# Crystals that contain chlorine: effective electron mass, longitudinal speed of sound and mean nearest-neighbour distance from calculation

Using Quantum ESPRESSO 7.5 at the PBEsol level, the effective electron mass, longitudinal speed of sound and mean nearest-neighbour distance were worked out for 14 crystals that contain chlorine, as the table shows.

```
crystal,electron mass (mₑ),longitudinal speed of sound (km/s),mean nearest-neighbour distance (Å)
Tl2BrCl (P4/mmm),0.224,2.389,3.33
LiCdCl3 (cubic perovskite),0.246,4.290,2.77
Li2Ag2BrCl3 (R3m),0.342,3.521,2.64
CsRb3Cl4 (Im-3m),0.363,3.097,3.41
Na4BrCl3 (Pm-3m),0.367,4.170,2.85
Cs3RbCl4 (Im-3m),0.383,2.901,3.49
K4ICl3 (Pm-3m),0.407,3.413,3.24
RbCl (rock salt),0.419,3.109,3.27
BeCl2 (P3_121),0.432,4.356,2.02
KTlCl2 (P-3m1),0.433,2.739,3.13
Na2InH4ClO4 (P4/nmm),0.456,4.122,1.41
K2ClF (P4/mmm),0.499,4.262,2.95
Ba2NaClO6 (Fm-3m),0.515,5.506,1.99
K2NiCl4 (P4/mmm),1.336,3.348,2.46
```

No crystal in the table exceeded the longitudinal speed of sound of Ba2NaClO6, which came to 5.506 km/s, and none fell below the 2.389 km/s of Tl2BrCl. Where the longitudinal speed of sound was higher, the mean nearest-neighbour distance was usually smaller.

A counterexample came from K2ClF and K2NiCl4: with 4.262 km/s the longitudinal speed of sound of K2ClF was higher than the 3.348 km/s of K2NiCl4, but its mean nearest-neighbour distance of 2.95 Å was larger than 2.46 Å. The comparison of LiCdCl3 with Na2InH4ClO4 turned up a further case. The longitudinal speed of sound of LiCdCl3 was higher (4.290 km/s versus 4.122 km/s), and yet the mean nearest-neighbour distance of LiCdCl3 was larger (2.77 Å versus 1.41 Å). The longitudinal speed of sound hardly separated Na4BrCl3 from Na2InH4ClO4 (4.170 km/s against 4.122 km/s). The mean nearest-neighbour distance did, at 2.85 Å against 1.41 Å.